### Calculated minimum optical phonon frequency, minimum direct gap, maximum zone-centre phonon frequency without LO shift and mean nearest-neighbour distance of crystals of three elements

Below are calculated values of the minimum optical phonon frequency, minimum direct gap, maximum zone-centre phonon frequency without LO shift and mean nearest-neighbour distance for 14 crystals of three elements. The method is r2SCAN, and the program is the unnamed code.

| crystal | structure | min. optical phonon at Γ (cm⁻¹) | minimum direct gap (eV) | max. phonon at Γ, no LO shift (cm⁻¹) | mean nearest-neighbour distance (Å) |
|---|---|---|---|---|---|
| LaLuSe3 | Pnma | 27.2 | 2.211 | 208.0 | 2.81 |
| Ag2SeBr6 | Fm-3m | −81.9 | 1.538 | 226.9 | 2.77 |
| HfRhSb | half-Heusler | 160.7 | 1.945 | 201.6 | 2.71 |
| MgCdSe2 | P3m1 | 46.1 | 1.913 | 274.6 | 2.60 |
| ZnCd3Se4 | P3m1 | 28.4 | 1.138 | 220.8 | 2.58 |
| Al5AsP4 | Imm2 | 96.1 | 1.776 | 451.7 | 2.38 |
| LaBiO4 | C2/c | 92.5 | 1.503 | 625.2 | 2.12 |
| K2PtC2 | P-3m1 | 56.4 | 1.100 | 1830.7 | 2.10 |
| TiSn3O8 | Immm | 104.6 | 2.554 | 772.1 | 2.00 |
| AlAgO2 | P3m1 | −41.2 | 2.338 | 680.8 | 1.98 |
| GeSn5N8 | I-4 | 84.4 | 0.674 | 765.9 | 1.97 |
| MgZnO2 | Cmmm | 73.4 | 2.596 | 601.5 | 1.95 |
| BiVO4 | I4_1/amd | 64.9 | 2.868 | 876.8 | 1.83 |
| AlPO4 | I-4 | 126.2 | 6.500 | 1117.2 | 1.56 |

The table shows an inverse link. A higher maximum zone-centre phonon frequency without LO shift mostly comes with a smaller mean nearest-neighbour distance. Compare K2PtC2 with MgZnO2. The maximum zone-centre phonon frequency without LO shift is higher for K2PtC2 (1830.7 cm⁻¹) than for MgZnO2 (601.5 cm⁻¹). Still, the mean nearest-neighbour distance of K2PtC2 is larger, at 2.10 Å against 1.95 Å. The mean nearest-neighbour distance ranges from 1.56 Å for AlPO4 to 2.81 Å for LaLuSe3.

In this table, an imaginary frequency is listed as a negative number. Such a frequency shows that the structure is not stable in this form.